For 9 crystals of space group P-3m1, the table gives the band gaps as calculated with PBE0 in VASP. The crystal structures were relaxed beforehand with PBEsol, a different method from the one used for these values. Mean atomic masses come straight from the formula, not from the calculations.

```
crystal    band gap (eV)  mean atomic mass (u)
La2O3              6.122                  65.2
MgBe2N2            6.116                  14.1
Sc2O3              6.003                  27.6
ScAl2GaO6          5.896                  26.5
BaNa2S2            4.775                  49.5
AlGa2InO6          4.617                  37.7
La2SeO2            4.157                  77.8
Mg3As2             2.201                  44.6
Sc2AlN3            2.143                  26.5
```

Of all the crystals listed, La2O3 has the largest band gap (6.122 eV) and Sc2AlN3 the smallest (2.143 eV). Comparing the mean atomic mass with the band gap does not reveal any clear pattern here. Averaged over the 5 crystals that contain oxygen, the band gap is 5.359 eV, compared with 3.809 eV for the rest.